Below are calculated values of change in volume per atom and maximum gap near the Fermi level for 8 point defects in crystals that contain cadmium. The calculations used PBEsol in the unnamed code.

| crystal | crystal structure | defect | change in volume (%) | max. gap near the Fermi level (eV) |
|---|---|---|---|---|
| CdGeP2 | I-42d | 25% Si | 1.416 | 0.27 |
| CdTe | wurtzite | Fe-doped, cell of 36 atoms | −1.420 | 0.36 |
| ZnCdSeS | R3m | Al-doped, cell of 32 atoms | 1.463 | 0.39 |
| Cd2AsP3 | C2 | Ag-doped, cell of 24 atoms | −1.009 | 0.56 |
| ZnCdTe2 | P3m1 | 8.33% In | 0.791 | 0.57 |
| MnCd3Te4 | Pmm2 | I-doped, cell of 32 atoms | 0.873 | 0.75 |
| Zn3CdTe4 | Pm | 16.7% Al | 1.681 | 0.82 |
| Mg3Zn2CdO6 | P31m | Li-doped, cell of 36 atoms | −0.884 | 1.63 |

The maximum gap near the Fermi level is largest for Li-doped Mg3Zn2CdO6, with 1.63 eV. It is smallest for CdGeP2 with 25% Si, with 0.27 eV. The maximum gap near the Fermi level and the change in volume per atom show no clear relation in this table.